Single layers compared by band gap, electron affinity and mean nearest-neighbour distance

The band gap, electron affinity and mean nearest-neighbour distance listed here for 13 single layers are calculated values (PBEsol, VASP 6.6.1).

| crystal | band gap (eV) | electron affinity (eV) | mean nearest-neighbour distance (Å) |
|---|---|---|---|
| Sc2SeS2 | 1.3 | 5.2 | 2.56 |
| MgSc2Se4 | 1.4 | 4.2 | 2.54 |
| LiBiBr4 | 2.4 | 4.5 | 2.78 |
| BaSrI2F2 | 4.3 | 2.4 | 2.83 |
| AlB2N3 | 3.9 | 1.6 | 1.52 |
| HfPtS4 | 0.8 | 5.2 | 2.43 |
| Mg2GeBr6 | 3.0 | 3.3 | 2.68 |
| Sn4S3O | 1.5 | 3.4 | 2.35 |
| CrSnTe3 | 0.2 | 4.7 | 2.74 |
| SiSn2S6 | 1.2 | 5.3 | 2.39 |
| SnAsSe | 1.7 | 4.1 | 2.52 |
| CuCl2 | 0.0 | 6.3 | 2.26 |
| Bi5SbSe9 | 0.7 | 5.1 | 2.85 |

CuCl2 has the largest electron affinity in the table (6.3 eV), and AlB2N3 has the smallest electron affinity (1.6 eV). On the whole, the electron affinity is smaller for crystals whose band gap is larger. The tendency fails for SiSn2S6 compared with CrSnTe3. Its band gap is larger (1.2 eV against 0.2 eV), but its electron affinity is larger (5.3 eV against 4.7 eV).